Below are the work function and density of states near the Fermi level for 10 films with (010) faces that contain tantalum. I obtained every value from LDA calculations run in SIESTA 5.4.2. For the structures I used geometries previously relaxed with PBEsol.

| crystal | crystal structure | film | work function (eV) | DOS within 0.2 eV of the Fermi level (states/eV per atom) |
|---|---|---|---|---|
| HfTa3(010) | Cmmm | 4.7 Å | 4.26 | 1.71 |
| Ta2WMo2(010) | Fmmm | 4.6 Å | 4.54 | 1.19 |
| TiTaAl3Co(010) | Amm2 | 3.8 Å | 3.81 | 0.78 |
| ZrTaN2(010) | C2/m | 4.6 Å | 3.56 | 0.71 |
| TaCrN2(010) | Cm | 6.2 Å | 3.77 | 0.58 |
| TaNbB2(010) | Amm2 | 9.8 Å | 4.05 | 0.50 |
| TaNbVC3(010) | Imm2 | 8.7 Å | 3.99 | 0.45 |
| TaNbAl6(010) | C2/m | 9.6 Å | 4.29 | 0.45 |
| TaW3Si8(010) | Cmmm | 11.8 Å | 4.52 | 0.43 |
| Ta3CN2(010) | Amm2 | 13.7 Å | 4.48 | 0.38 |

I looked for a trend between work function and density of states near the Fermi level but found none that is clear in these data.